## Crystals that contain cadmium: elastic constant C11, shear modulus and elastic constant C33

The values in this table are calculated elastic constant C11, shear modulus and elastic constant C33 for 11 crystals that contain cadmium, obtained with SevenNet-0 as implemented in SevenNet.

| crystal | structure | C11 (GPa) | shear modulus (GPa) | C33 (GPa) |
|---|---|---|---|---|
| MgZrCdGeO6 | R3 | 281.5 | 75 | 241 |
| Zn4CdS5 | I-4m2 | 110.8 | 27 | 92 |
| ZnCdO2 | R3m | 144.2 | 26 | 195 |
| MgZn5Cd2S8 | P3m1 | 94.2 | 23 | 109 |
| Cd4SiGeO8 | I-4 | 94.0 | 22 | 104 |
| CdPbSeS | R3m | 75.4 | 17 | 89 |
| Li2CdSnS4 | I-42m | 49.9 | 15 | 41 |
| MnCd2NiS4 | P3m1 | 67.5 | 13 | 97 |
| MgZn5Cd2Te8 | P3m1 | 57.9 | 13 | 69 |
| Mg6CdSn | P4/mmm | 52.5 | 7 | 53 |
| Cd2AsBr | P3m1 | 43.2 | 5 | 11 |

The highest elastic constant C33 in the table belongs to MgZrCdGeO6, at 241 GPa, and the lowest to Cd2AsBr, at 11 GPa. Across the table, the elastic constant C33 tends to be higher in crystals whose elastic constant C11 is higher. Zn4CdS5 and Cd4SiGeO8 go against this tendency. The elastic constant C11 of Zn4CdS5 is higher (110.8 GPa against 94.0 GPa), yet its elastic constant C33 is lower: 92 GPa against 104 GPa. The mean elastic constant C33 is 180 GPa for the 3 crystals that contain oxygen and 70 GPa for the others.